Calculated maximum zone-centre phonon frequency without LO shift and density for crystals of space group I-4m2

This file covers 17 crystals of space group I-4m2. Their maximum zone-centre phonon frequency without LO shift and density are results of calculations with PET-OMat-S in UPET 0.3.1, not measured values. Whether all of these crystals can be made is beyond what such calculations show, and some of them exist only on paper.

| crystal | max. phonon at Γ, no LO shift (cm⁻¹) | density (g/cm³) |
|---|---|---|
| GeP2Te4 | 162.3 | 5.7 |
| GaIn2Sb2As | 200.3 | 5.3 |
| Sc2GeTe2Se2 | 205.8 | 5.1 |
| Sr2MnReSb4 | 212.7 | 7.0 |
| GeSb2S4 | 221.2 | 4.5 |
| InGeSbS4 | 223.9 | 4.6 |
| Ba2TiMnSb4 | 231.3 | 5.8 |
| ScGaGeSe4 | 243.8 | 5.1 |
| Y2GeS4 | 262.9 | 3.8 |
| Zn3TeS2 | 290.4 | 4.6 |
| CaCoNiSi2 | 359.6 | 4.7 |
| GePb3C2 | 435.8 | 8.4 |
| Li2NiCuO4 | 552.1 | 4.8 |
| Ca2LaTaN4 | 615.6 | 6.5 |
| CaMgTa2N4 | 677.4 | 8.9 |
| YAl2Ga4AsN8 | 688.3 | 5.0 |
| ZrSi6C7 | 867.6 | 3.6 |

The density ranges from 3.6 g/cm³ for ZrSi6C7 to 8.9 g/cm³ for CaMgTa2N4. In this table, the maximum zone-centre phonon frequency without LO shift and the density show no clear relation. Of the crystals listed, 3 contain nitrogen. Their mean density is 6.8 g/cm³, against 5.2 g/cm³ for the remainder.